For 9 crystals that contain zinc, the table reports the transverse speed of sound, elastic constant C44, shear modulus and density as calculated with SevenNet-0 in SevenNet 0.13.0.

| crystal | transverse speed of sound (km/s) | C44 (GPa) | shear modulus (GPa) | density (g/cm³) |
|---|---|---|---|---|
| MgZnS2 (P4/mmm) | 3.160 | 47 | 36.83 | 3.7 |
| TaZnO3 (cubic perovskite) | 2.727 | 36 | 56.88 | 7.6 |
| Mg6ZnSe7 (R-3m) | 2.504 | 25 | 27.39 | 4.4 |
| Zn4CdO5 (R3m) | 2.318 | 24 | 30.54 | 5.7 |
| ZnCdO2 (R3m) | 2.074 | 20 | 25.62 | 6.0 |
| NbZn3 (Cu3Au type) | 2.070 | 34 | 33.43 | 7.8 |
| BaZnNF (P4/nmm) | 1.800 | 11 | 18.88 | 5.8 |
| Mg2ZnCd2Te5 (R3m) | 1.554 | 10 | 11.46 | 4.7 |
| MgZn2 (cubic Laves) | 1.442 | 13 | 10.58 | 5.1 |

MgZnS2 shows the highest elastic constant C44 in the table, at 47 GPa, while Mg2ZnCd2Te5 shows the lowest elastic constant C44, at 10 GPa. A higher elastic constant C44 generally goes along with a higher shear modulus in this table, although the trend is not strict. One exception involves MgZnS2 and TaZnO3. The elastic constant C44 of MgZnS2 (47 GPa) exceeds that of TaZnO3 (36 GPa), while its shear modulus (36.83 GPa) is lower than that of TaZnO3 (56.88 GPa).